Calculations with LDA+U in GPAW 26.7.0 provided the net spin moment per atom and degree of spin polarisation near the Fermi level of the 6 crystals that contain vanadium in the table. Prior to these calculations, the crystal structures were relaxed with PBEsol. Unlike the other columns, the mean atomic mass was derived from the formula.

\begin{tabular}{lrrr}
\hline
crystal & mean atomic mass (u) & net moment per atom (μB) & degree of spin polarisation (\%) \\
\hline
VMnB2O6 (R-3) & 22.3 & 0.60 & 100 \\
TiVO4 (I-4m2) & 27.1 & 0.17 & 100 \\
VO2 (rutile) & 27.6 & 0.33 & 100 \\
V2TeO2 (I4\_1md) & 52.3 & 0.79 & 71 \\
VTeF2 (P4/mmm) & 54.1 & 0.45 & 2 \\
VSe2 (rutile) & 69.6 & 0.38 & 67 \\
\hline
\end{tabular}

The degree of spin polarisation near the Fermi level tends to decrease as the mean atomic mass increases: crystals whose mean atomic mass is higher mostly have a lower degree of spin polarisation near the Fermi level. One deviation concerns VSe2 and VTeF2: with 69.6 u against 54.1 u, VSe2 has the higher mean atomic mass, yet its degree of spin polarisation near the Fermi level, 67 %, is higher than the 2 % of VTeF2.